Gap between filled and empty levels and outward shift of the neighbours were calculated for 10 point defects in crystals that contain oxygen with PBEsol in VASP 6.6.1 and are collected below.

| crystal | crystal structure | defect | gap between filled and empty levels (eV) | mean outward shift of neighbours (Å) |
|---|---|---|---|---|
| ScAl2InO6 | R3 | Al-on-In antisite, cell of 40 atoms | 3.702 | −0.16 |
| Mg4ZnO5 | R-3m | Mg-on-Zn antisite, cell of 40 atoms | 3.572 | −0.02 |
| MgZn5O6 | Cm | O vacancy (site 5 of 6), cell of 35 atoms | 1.725 | −0.16 |
| TaSbO5 | Pm | Sb-on-Ta antisite, cell of 28 atoms | 0.974 | 0.00 |
| MgZn4CdO6 | Pmm2 | O vacancy (next to 1 Mg and 3 Zn), cell of 23 atoms | 0.759 | −0.11 |
| GeSnO4 | P-42_1m | Ge vacancy, cell of 23 atoms | 0.000 | 0.09 |
| ScAlCu2O4 | P2/m | Cu-on-Al antisite, cell of 32 atoms | 0.000 | 0.13 |
| MgCr2O4 | I4_1/amd | Mg vacancy, cell of 27 atoms | 0.000 | 0.08 |
| Y2TaNbO8 | C2 | Nb-on-Y antisite (site 2 of 2), cell of 24 atoms | 0.000 | −0.10 |
| GaCuO2 | R-3m | Ga vacancy, cell of 27 atoms | 0.000 | 0.19 |

3 crystals contain zinc. Their mean gap between filled and empty levels is 2.019 eV, against 0.668 eV for the rest. Where the outward shift of the neighbours is larger, the gap between filled and empty levels is mostly smaller. Counterexample: outward shift of the neighbours of the Mg-on-Zn antisite in Mg4ZnO5 is larger than that of the O vacancy in MgZn4CdO6 (−0.02 Å, −0.11 Å), yet the gap between filled and empty levels of the Mg-on-Zn antisite in Mg4ZnO5 is larger (3.572 eV, 0.759 eV). The Sb-on-Ta antisite in TaSbO5 and the Nb-on-Y antisite in Y2TaNbO8 also go against the trend: the Sb-on-Ta antisite in TaSbO5 has the larger outward shift of the neighbours (0.00 Å vs. −0.10 Å), but its gap between filled and empty levels is larger (0.974 eV vs. 0.000 eV).